We calculated the minimum direct gaps of 13 crystals of four elements with rev-vdW-DF2 in VASP 6.6.1, and the table summarizes the results. We took the structures as relaxed with HSE06 and did not relax them again. The mean atomic mass in the table is not a result of the calculations. It follows directly from the formula.

```
crystal    structure  mean atomic mass (u)  minimum direct gap (eV)
Ba2LaTaO6       C2/m                  69.1                     3.76
LaLuAl2O6     P4/mmm                  46.4                     3.46
LuYAl2O6      P4/mmm                  41.4                     3.23
LuAl2BiO6     P4/mmm                  53.4                     3.16
TiZn2SnO6         R3                  39.3                     2.81
HfZn2SnO6         R3                  52.4                     2.67
Zn2SiSnO6         R3                  37.4                     2.63
AlGaTeS2        Pmm2                  57.7                     2.34
Zn2GeSnO6         R3                  41.8                     2.09
YBiSeO2         Cmcm                  81.8                     1.93
Sc3GaInN5       Imm2                  38.9                     1.14
YSc3InN5        Imm2                  40.9                     0.70
LaSc3InN5       Imm2                  45.9                     0.22
```

Knowing the minimum direct gap of a crystal in this table tells you little about its mean atomic mass.